# Ionisation energy, electron affinity and band gap across sheets that contain tungsten

The table lists the ionisation energy, electron affinity and band gap of 6 sheets that contain tungsten, calculated with LDA in Quantum ESPRESSO. Structure relaxation was done separately, with PBE+D3(BJ).

```
crystal      form  ionisation energy (eV)  electron affinity (eV)  band gap (eV)
WSe2     2 layers                    5.20                    3.98           1.22
WMoSe4   2 layers                    5.26                    4.18           1.08
WS2      3 layers                    5.37                    4.31           1.07
WMoS4    3 layers                    5.46                    4.49           0.97
W2Se3S   2 layers                    5.50                    4.22           1.28
WMoO4    2 layers                    6.72                    5.77           0.94
```

Electron affinity and band gap mostly move in opposite directions here. Compare W2Se3S and WSe2: the electron affinity is 4.22 eV against 3.98 eV, the band gap 1.28 eV against 1.22 eV, so W2Se3S combines a larger electron affinity with a band gap that is larger. The largest electron affinity belongs to WMoO4, the smallest to WSe2.